Mean nearest-neighbour distance and density of crystals that contain carbon

Below are mean nearest-neighbour distance and density of 10 crystals that contain carbon. We calculated them with Quantum ESPRESSO 7.5 at the PBE level. The mean atomic mass is not a calculated result. It follows from the formula.

\begin{tabular}{lrrrr}
\hline
crystal & structure & mean nearest-neighbour distance (Å) & density (g/cm³) & mean atomic mass (u) \\
\hline
Hf2Ta3MoC6 & Cm & 2.228 & 12.9 & 89.0 \\
Zr2Hf3CN4 & R3m & 2.278 & 10.8 & 78.6 \\
HfNb4C5 & R-3m & 2.250 & 8.8 & 61.0 \\
TaVSiC & R3m & 2.225 & 8.7 & 68.0 \\
Mn3GaC & Pm-3m & 2.061 & 7.4 & 49.3 \\
Nb4AlCdC2 & P-6m2 & 2.377 & 7.2 & 66.9 \\
LaZn2AsC & P4mm & 2.315 & 6.1 & 71.3 \\
SnGeSiC & R3m & 2.110 & 5.1 & 57.9 \\
Ti4SeC & I-4m2 & 2.177 & 4.7 & 47.1 \\
Li6CO & P-6m2 & 2.094 & 1.5 & 8.7 \\
\hline
\end{tabular}

The mean nearest-neighbour distance tends to follow the mean atomic mass. Higher values of one mostly come with higher values of the other. Compare Hf2Ta3MoC6 (mean atomic mass 89.0 u, mean nearest-neighbour distance 2.228 Å) with Nb4AlCdC2 (mean atomic mass 66.9 u, mean nearest-neighbour distance 2.377 Å). Here the crystal with the higher mean atomic mass has the smaller mean nearest-neighbour distance. Likewise, TaVSiC and HfNb4C5 do not follow the tendency. The mean atomic mass is higher for TaVSiC (68.0 u) than for HfNb4C5 (61.0 u). The mean nearest-neighbour distance of TaVSiC is nonetheless smaller (2.225 Å vs. 2.250 Å). The mean nearest-neighbour distance ranges from 2.061 Å for Mn3GaC to 2.377 Å for Nb4AlCdC2.